Calculated distance to the site's neighbours, substitution energy, change in volume per atom and density of states near the Fermi level for chromium-doped crystals

The table below holds distance to the site's neighbours, substitution energy, change in volume per atom and density of states near the Fermi level for 9 chromium-doped crystals. All values were calculated with r2SCAN using the unnamed plane-wave code.

```
crystal,crystal structure,defect,mean distance to neighbours (Å),substitution energy (eV),change in volume (%),DOS within 0.4 eV of the Fermi level (states/eV per atom)
Al5Mo,R-3c,"Cr-doped, cell of 48 atoms",2.74,1.24,-0.616,0.2
W,bcc,"Cr-doped, cell of 32 atoms",2.71,0.61,-0.756,0.4
W3Mo2N5,Cm,"Cr-doped, cell of 30 atoms",2.22,-1.49,-0.560,0.5
MoN,WC type,"Cr-doped, cell of 36 atoms",2.20,-0.58,-0.456,0.5
Mo,bcc,"Cr-doped, cell of 32 atoms",2.70,0.61,-0.758,0.6
Nb4WMo3,P4/mmm,"Cr-doped, cell of 32 atoms",2.76,0.81,-0.669,0.7
RuMo,WC type,"Cr-doped, cell of 36 atoms",2.69,0.46,-0.729,0.9
TiNb2Mo3,P4/mmm,"Cr-doped, cell of 24 atoms",2.71,0.84,-1.569,1.0
Ta,bcc,"Cr-doped, cell of 32 atoms",2.76,0.60,-1.104,1.2
```

Where the substitution energy is higher, the distance to the site's neighbours is mostly larger too. Exception: Cr-doped TiNb2Mo3 has the higher substitution energy (0.84 eV vs 0.60 eV for Cr-doped Ta), but its distance to the site's neighbours is smaller (2.71 Å vs 2.76 Å). Cr-doped Al5Mo has the highest substitution energy in the table, 1.24 eV. Cr-doped W3Mo2N5 has the lowest, -1.49 eV. The defects are neutral. Their energies refer to atoms exchanged with the pure elements.